Calculations with LDA in Quantum ESPRESSO 7.5 gave the minimum direct gap, ionisation energy, mean nearest-neighbour distance and surface energy of the 6 films that contain potassium listed here.

| crystal | crystal structure | film | minimum direct gap (eV) | ionisation energy (eV) | mean nearest-neighbour distance (Å) | surface energy (J/m²) |
|---|---|---|---|---|---|---|
| KNO3(010) | Pnma | 5.3 Å | 3.372 | 6.3 | 1.54 | 0.316 |
| KScO2(11-20) | R-3m | 4.8 Å | 2.305 | 4.0 | 2.17 | 1.472 |
| CsKO(110) | half-Heusler | 9.3 Å | 1.187 | 2.5 | 2.59 | 0.232 |
| K2ICl(11-20) | R-3m | 9.1 Å | 3.635 | 5.5 | 3.06 | 0.275 |
| K3P(0001) | P6_3/mmc | 14.6 Å | 0.469 | 2.3 | 3.21 | 0.264 |
| K2Se(111) | antifluorite | 17.2 Å | 2.135 | 3.6 | 3.22 | 0.215 |

Of the crystals listed, KScO2(11-20) had the highest surface energy, 1.472 J/m², and K2Se(111) had the lowest surface energy, 0.215 J/m². A higher surface energy mostly went together with a smaller mean nearest-neighbour distance. An exception was KScO2(11-20): its surface energy of 1.472 J/m² was higher than the 0.316 J/m² of KNO3(010), yet its mean nearest-neighbour distance, 2.17 Å, was larger than that of KNO3(010), 1.54 Å. Averaged over the 3 crystals that contain oxygen, the surface energy was 0.673 J/m², and over the rest 0.251 J/m².